The table lists density and volume per atom for 13 elemental crystals, calculated with BLYP+D3(BJ) in the unnamed plane-wave code.

```
crystal        density (g/cm³)  volume per atom (Å³)
C (R-3m)                  2.26                  8.82
P (R-3m)                  3.18                 16.19
Ti (hcp)                  5.08                 15.63
Ge (diamond)              5.15                 23.42
Ge (Cmmm)                 6.24                 19.32
Ge (I4_1/amd)             6.29                 19.18
In (bcc)                  7.01                 27.20
Fe (bcc)                  8.36                 11.09
Cu (Cmcm)                 9.01                 11.71
Cu (hcp)                  9.48                 11.13
Cu (fcc)                  9.49                 11.12
Pt (bcc)                 20.82                 15.56
Pt (fcc)                 21.08                 15.37
```

No clear link between the volume per atom and the density is visible here. Mean atomic mass in u, divided by volume per atom in Å³, then times 1.6605: that is the density in g/cm³. The volume per atom spans 8.82 Å³ (C) to 27.20 Å³ (In).